Below you'll find the band gaps of 8 crystals that contain fluorine. Everything was calculated in GPAW at the r2SCAN level. The structures themselves were relaxed beforehand with PBE. Just to be clear, the mean atomic mass comes from the formula, not from the calculations.

```
crystal           mean atomic mass (u)  band gap (eV)
Cs4TlF5 (C2/m)                    83.1           4.84
K2ClF (P4/mmm)                    33.2           5.62
RbKGeF6 (P3m1)                    34.6           6.66
CsRbGeF6 (P3m1)                   45.0           6.66
La2SbClF2 (P4mm)                  78.8           0.46
CsPbCl2F (Cmmm)                   86.0           2.76
Cu2NF (P-4m2)                     40.0           0.00
Li2AgF3 (I4/mmm)                  29.8           1.58
```

As far as this table goes, band gap and mean atomic mass look unrelated.